### Crystals of space group Cm that contain selenium: band gap and formation energy

Below you find the band gap and formation energy of 10 crystals of space group Cm that contain selenium. None of these values were measured. They were calculated with LDA in GPAW. The method LDA usually underestimates band gaps. That is, its band gaps are usually smaller than measured ones. One caution applies here. Some of these crystals exist only on paper. Calculations of this kind do not tell us whether all of them can be made.

```
crystal        band gap (eV)  formation energy (eV/atom)
Ge2Pb2Te3Se3             0.0                     -0.1469
Ge2Pb2Te3Se2S            0.0                     -0.1597
Ge2Sb2Se2S3              0.0                     -0.2784
Cd3PbSe4                 0.9                     -0.4487
ZnInCuSe3                0.0                     -0.4842
LiPSe2                   0.2                     -0.5310
Cs2Hg2Sb2SeS5            1.1                     -0.6087
Cs2Cd2Sb2SeS5            1.1                     -0.7280
Cs2Zn2Sb2SeS5            0.8                     -0.8121
Zn3SeS2                  1.7                     -0.8241
```

Now compare the band gap with the formation energy. Crystals with a larger band gap mostly have a lower formation energy. This is a tendency, not a strict rule. Take Cd3PbSe4 and LiPSe2 as a counterexample. Their band gap values are 0.9 eV and 0.2 eV. Their formation energy values are -0.4487 eV/atom and -0.5310 eV/atom. So Cd3PbSe4 has the larger band gap, but its formation energy is higher. The table contains 3 crystals that contain germanium. For these, the mean formation energy comes to -0.1950 eV/atom. For all others it comes to -0.6338 eV/atom. Follow the formation energy along Cs2Zn2Sb2SeS5 -0.8121 eV/atom, Cs2Cd2Sb2SeS5 -0.7280 eV/atom, Cs2Hg2Sb2SeS5 -0.6087 eV/atom. It increases each time the changing element moves one row down its group.